Collected below are the band gaps of 11 crystals that contain zinc, obtained from PBE calculations carried out with ABINIT 10.8.3. Before these calculations, all structures were relaxed with LDA. As for the mean atomic mass, it follows from the formula alone and is not a product of the calculations.

| crystal | structure | band gap (eV) | mean atomic mass (u) |
|---|---|---|---|
| MgZnO2 | R-3m | 2.9 | 30.4 |
| ZnAlInO4 | R3m | 2.1 | 38.7 |
| MgZnO2 | P3m1 | 1.9 | 30.4 |
| MgZnO2 | P4/mmm | 1.8 | 30.4 |
| MgZnO2 | R3m | 1.6 | 30.4 |
| MgZn2O3 | P3m1 | 1.4 | 33.8 |
| Zn2TeSe | P3m1 | 0.7 | 84.3 |
| Zn6TeSe3S2 | P3m1 | 0.5 | 68.4 |
| ZnCdO2 | P-4m2 | 0.0 | 52.4 |
| Zn2CuO3 | P3m1 | 0.0 | 40.4 |
| Zn2SeS | P4/mmm | 0.0 | 60.4 |

Where the mean atomic mass is higher, the band gap is usually smaller. A comparison of ZnAlInO4 with MgZnO2 (R3m) runs the other way. With 38.7 u against 30.4 u, the mean atomic mass of ZnAlInO4 is higher, while its band gap, 2.1 eV against 1.6 eV, is larger. In the case of Zn2TeSe and ZnCdO2, the trend fails as well. With 84.3 u, the mean atomic mass of Zn2TeSe is higher than that of ZnCdO2 (52.4 u), whereas the band gap of Zn2TeSe, at 0.7 eV, is larger than the 0.0 eV of ZnCdO2. Taken together, the 5 crystals that contain magnesium reach a mean band gap of 1.9 eV. For the remaining crystals the mean is 0.6 eV.